Computed mean nearest-neighbour distance and formation energy of crystals of three elements

The table below lists mean nearest-neighbour distance and formation energy for 7 crystals of three elements. These are calculated values, obtained with SevenNet-0 using SevenNet 0.13.0. The mean atomic mass column comes from the chemical formula alone, not from the calculations.

```json
[
  {"crystal": "Hf4CN2 (I4/mmm)", "mean nearest-neighbour distance (Å)": 2.250, "mean atomic mass (u)": 107.7, "formation energy (eV/atom)": -1.3609},
  {"crystal": "ZrTiN2 (R-3m)", "mean nearest-neighbour distance (Å)": 2.198, "mean atomic mass (u)": 41.8, "formation energy (eV/atom)": -1.7062},
  {"crystal": "Ta2NbC3 (P-3m1)", "mean nearest-neighbour distance (Å)": 2.234, "mean atomic mass (u)": 81.8, "formation energy (eV/atom)": -0.6079},
  {"crystal": "SnSO5 (Pnma)", "mean nearest-neighbour distance (Å)": 1.607, "mean atomic mass (u)": 33.0, "formation energy (eV/atom)": -1.3026},
  {"crystal": "Ca2SiO4 (P6_3mc)", "mean nearest-neighbour distance (Å)": 1.787, "mean atomic mass (u)": 24.6, "formation energy (eV/atom)": -2.8859},
  {"crystal": "YbPd3Pt2 (Cmmm)", "mean nearest-neighbour distance (Å)": 2.739, "mean atomic mass (u)": 147.1, "formation energy (eV/atom)": -0.5200},
  {"crystal": "Co3Sn2Se2 (R-3m)", "mean nearest-neighbour distance (Å)": 2.403, "mean atomic mass (u)": 81.7, "formation energy (eV/atom)": -0.2596}
]
```

At the top end of the formation energy column sits Co3Sn2Se2 with -0.2596 eV/atom. At the bottom end sits Ca2SiO4 with -2.8859 eV/atom. Crystals with a higher formation energy tend to have a larger mean nearest-neighbour distance as well, though this is a tendency rather than a strict rule. The trend does not hold everywhere. SnSO5 has a higher formation energy than ZrTiN2 (-1.3026 eV/atom vs. -1.7062 eV/atom), and still its mean nearest-neighbour distance (1.607 Å) is smaller than that of ZrTiN2 (2.198 Å).